**Minimum direct gap, layer spacing and ionisation energy, computed for sheets that contain magnesium**

So what's in the table: 7 sheets that contain magnesium, with minimum direct gap, layer spacing and ionisation energy for each, worked out using PBE+D3(BJ) in GPAW.

| crystal | form | minimum direct gap (eV) | layer spacing (Å) | ionisation energy (eV) |
|---|---|---|---|---|
| CaMg2Cl6 | 2 layers | 5.5 | 5.87 | 8.12 |
| MgAl2H8 | 3 layers | 4.9 | 5.74 | 7.74 |
| MgBr2 | 4 layers | 4.6 | 6.27 | 7.28 |
| MgGeBr6 | 2 layers | 1.5 | 6.20 | 7.07 |
| CaMg2I6 | 2 layers | 3.6 | 6.89 | 6.39 |
| MgI2 | 2 layers | 4.0 | 6.85 | 6.33 |
| MgH2O2 | 2 layers | 3.4 | 4.62 | 4.49 |

CaMg2Cl6 has the largest minimum direct gap here, 5.5 eV. At the other end is MgGeBr6, with 1.5 eV. There's a general trend here: the larger the minimum direct gap, the higher the ionisation energy, more or less. It doesn't hold for MgI2 compared with MgGeBr6. Its minimum direct gap is larger (4.0 eV against 1.5 eV), yet its ionisation energy, at 6.33 eV, is lower than that of MgGeBr6, at 7.07 eV.